## Calculated band gap, ionisation energy and electron affinity of films with (010) faces

The following table lists 10 films with (010) faces together with their band gap, ionisation energy and electron affinity, values that were obtained from AM05 calculations carried out in SIESTA 5.4.2. Structural relaxation had been performed earlier with r2SCAN, and the resulting crystal structures were used as they were.

| crystal | crystal structure | film | band gap (eV) | ionisation energy (eV) | electron affinity (eV) |
|---|---|---|---|---|---|
| Ta2O5(010) | Pmmn | 6.5 Å | 1.7 | 5.42 | 3.7 |
| Al4GaSb5(010) | Imm2 | 10.9 Å | 0.6 | 4.58 | 4.0 |
| Y2Si2O7(010) | P2_1/c | 10.8 Å | 4.4 | 6.17 | 1.8 |
| ZrTiO4(010) | P2_1/m | 5.8 Å | 4.0 | 7.31 | 3.3 |
| OsP2(010) | Pnnm | 14.7 Å | 0.5 | 5.28 | 4.7 |
| Si2Ge3Sn(010) | Imm2 | 18.2 Å, H-capped | 0.6 | 3.98 | 3.4 |
| Ge2Sb2Te5(010) | Cm | 6.0 Å | 0.7 | 4.44 | 3.7 |
| LiBO2(010) | P2_1/c | 4.4 Å | 5.7 | 7.55 | 1.9 |
| Pb3TeSe2(010) | C2/c | 19.8 Å | 0.4 | 4.55 | 4.1 |
| ZnSiAsP(010) | Cc | 7.7 Å | 0.8 | 5.17 | 4.4 |

Within this set, OsP2(010) has the largest electron affinity, at 4.7 eV, whereas Y2Si2O7(010) has the smallest electron affinity, at 1.8 eV. As a rough tendency, rather than a strict rule, the electron affinity is smaller for those crystals whose band gap is larger. ZnSiAsP(010) runs against this tendency: its band gap of 0.8 eV is larger than that of Si2Ge3Sn(010) (0.6 eV), yet its electron affinity, 4.4 eV, is larger than the 3.4 eV found for Si2Ge3Sn(010). Taken as a group, the 4 crystals that contain oxygen show a mean electron affinity of 2.7 eV, compared with 4.0 eV for the others.